In this table you will find 20 point defects in crystals that contain oxygen. I computed their distance to the site's neighbours and change in volume per atom with PET-MAD-S 1.6, running UPET.

| crystal | crystal structure | defect | mean distance to neighbours (Å) | change in volume (%) |
|---|---|---|---|---|
| In2O3 | R-3c | Ge-doped, cell of 40 atoms | 1.962 | -1.8 |
| NaTiO2 | R-3m | 25% Hf | 2.123 | 4.0 |
| RuBiO3 | R3c | Sn-doped, cell of 30 atoms | 2.201 | -1.3 |
| SrHfTiPbO6 | Pmm2 | Ni-doped, cell of 40 atoms | 1.931 | -3.4 |
| WMoO6 | P4mm | Ta-doped, cell of 32 atoms | 1.924 | 0.5 |
| TaAlO4 | Pbcn | 6.25% Cl | 2.368 | 4.1 |
| BaTiO3 | P4mm | 12.5% Sr | 2.800 | -1.0 |
| BaRuO3 | P6_3/mmc | N-doped, cell of 30 atoms | 1.886 | 0.5 |
| BaSr2Ti3O9 | P-3m1 | 16.7% Ni | 1.916 | -1.7 |
| LaCuO3 | R-3c | 12.5% Cd | 2.141 | 3.2 |
| HfNbSi2O8 | I-4m2 | In-doped, cell of 36 atoms | 1.949 | 3.0 |
| MgZn3O4 | P3m1 | 4.17% Sn | 2.109 | 1.3 |
| AlGa3O6 | R3 | Si-doped, cell of 40 atoms | 1.823 | -0.5 |
| AlBiO3 | R3c | 25% Sb | 2.373 | 0.9 |
| CuSnO2 | P4/nmm | 25% Li | 2.022 | 6.6 |
| ZrSiO4 | I4_1/amd | 25% Sc | 2.223 | 0.1 |
| CuO | P4_2/mmc | 6.25% N | 1.890 | -0.3 |
| WO3 | ReO3 type | 25% Ta | 1.953 | 2.8 |
| Ba3SnO | Pm-3m | Si-doped, cell of 35 atoms | 3.820 | -0.8 |
| MgAl2O4 | Cmcm | 4.17% S | 2.185 | 4.8 |

If we sort the table by distance to the site's neighbours, Si-doped AlGa3O6 comes at one end with 1.823 Å and Si-doped Ba3SnO at the other with 3.820 Å. A plot of change in volume per atom against distance to the site's neighbours for these crystals would show no clear trend. The distance to the site's neighbours hardly separates ZrSiO4 with 25% Sc from MgAl2O4 with 4.17% S, at 2.223 Å and 2.185 Å, while the change in volume per atom does, at 0.1 % and 4.8 %.